### The density of states near the Fermi level and lattice parameter a of crystals of space group P4mm that contain silicon

Using SIESTA with PBE, the density of states near the Fermi level and lattice parameter a were calculated for each of 8 crystals of space group P4mm that contain silicon, and the table records the results.

```
crystal    DOS within 0.2 eV of the Fermi level (states/eV per atom)  a (Å)
Pt2SiGe                                                        0.176   3.52
NiPtSi2                                                        0.272   3.29
NiPtSiGe                                                       0.287   3.35
YTaCu2Si4                                                      0.289   3.67
NiPdSi2                                                        0.306   3.25
NiPdSiGe                                                       0.313   3.32
NiIrSiGe                                                       0.399   3.28
NiIrSi2                                                        0.407   3.22
```

When the crystals were compared by density of states near the Fermi level and by lattice parameter a, a higher density of states near the Fermi level was mostly matched by a smaller lattice parameter a. One exception was YTaCu2Si4. Its density of states near the Fermi level of 0.289 states/eV per atom was higher than the 0.272 states/eV per atom of NiPtSi2, but its lattice parameter a of 3.67 Å was larger than the 3.29 Å of NiPtSi2. Reading down the column, we found the largest lattice parameter a for YTaCu2Si4 (3.67 Å) and the smallest lattice parameter a for NiIrSi2 (3.22 Å). Calculations of this kind did not show whether all of these crystals can be made, and some of them exist only on paper.